**Calculated minimum direct gap and electron affinity of films with (001) faces**

All the values in the table below come from calculations, not measurements: HSE03 in VASP 6.6.1 was used to work out the minimum direct gap and electron affinity of 7 films with (001) faces. These calculations start from crystal structures that had been relaxed with another method, namely r2SCAN.

\begin{tabular}{lrrrr}
\hline
crystal & crystal structure & film & minimum direct gap (eV) & electron affinity (eV) \\
\hline
YbTe(001) & rock salt & 9.3 Å & 2.2 & 2.86 \\
Si(001) & Ia-3 & 10.0 Å, H-capped & 0.9 & 3.73 \\
AlSiP3(001) & Pnma & 6.1 Å & 1.9 & 3.77 \\
NbInO4(001) & P2/c & 5.1 Å & 4.1 & 3.96 \\
GaAs(001) & Pa-3 & 10.6 Å & 1.1 & 3.98 \\
InAs(001) & Pa-3 & 11.3 Å & 0.7 & 4.29 \\
BiVO4(001) & I4\_1/a & 8.7 Å & 2.9 & 5.00 \\
\hline
\end{tabular}

Of the crystals in the table, BiVO4(001) has the largest electron affinity, at 5.00 eV, and YbTe(001) has the smallest, at 2.86 eV. In this table, the minimum direct gap and the electron affinity show no clear relation to each other.